# Crystals that contain tungsten: Poisson's ratio, elastic constant C11 and elastic constant C33

The following 8 crystals that contain tungsten are listed with their Poisson's ratio, elastic constant C11 and elastic constant C33, as calculated with PET-OMAD-S in the program UPET.

```
crystal    structure  Poisson's ratio  C11 (GPa)  C33 (GPa)
TiTaW2        P4/mmm           0.4030     264.39        263
Al3W2         I4/mmm           0.3827     176.45        276
TaAl7Rh3W       P312           0.3154     253.37        287
TiWSi2         P-6m2           0.3176     201.40        314
WSi2          P6_222           0.2390     409.41        372
V2WP3          P-62c           0.2300     291.70        441
W2Mo          I4/mmm           0.3262     439.81        441
TaW2CN2        P-6m2           0.2587     602.08        743
```

As a rule, a higher Poisson's ratio goes with a lower elastic constant C33, though the pattern is not strict. One counterexample is W2Mo, whose Poisson's ratio of 0.3262 is higher than that of TaAl7Rh3W (0.3154), although its elastic constant C33, 441 GPa, is higher than the 287 GPa of TaAl7Rh3W.